This table covers 7 point defects in crystals that contain lead. For each, it gives the maximum atomic spin moment and gap between filled and empty levels, calculated with HSE06 in the unnamed plane-wave code. The structures come from an earlier relaxation with PBE.

| crystal | crystal structure | defect | max. spin moment of an atom (μB) | gap between filled and empty levels (eV) |
|---|---|---|---|---|
| Ba2TiPbO6 | P4mm | Ti vacancy, cell of 39 atoms | 0.882 | 0.00 |
| PbSbClO2 | Cmcm | Ga-doped, cell of 30 atoms | 0.200 | 1.65 |
| ZrTi2Pb3O9 | P4mm | Au-doped, cell of 30 atoms | 0.511 | 1.83 |
| HfTiPb2O6 | P4mm | Ga-doped, cell of 30 atoms | 0.169 | 1.85 |
| PbBr2 | – | 25% Sb, sheet | 0.408 | 1.38 |
| PbTiO3 | Cmm2 | P-doped, −2.4% biaxial strain in the (110) plane, cell of 40 atoms | 0.328 | 1.25 |
| Fe2PbAs2H2O10 | C2/m | 25% Pt | 3.987 | 0.00 |

Maximum atomic spin moment and gap between filled and empty levels mostly run in opposite directions. A larger maximum atomic spin moment usually comes with a smaller gap between filled and empty levels. An exception is Au-doped ZrTi2Pb3O9. Its maximum atomic spin moment of 0.511 μB is larger than the 0.328 μB of P-doped PbTiO3. Its gap between filled and empty levels of 1.83 eV is larger than the 1.25 eV of P-doped PbTiO3.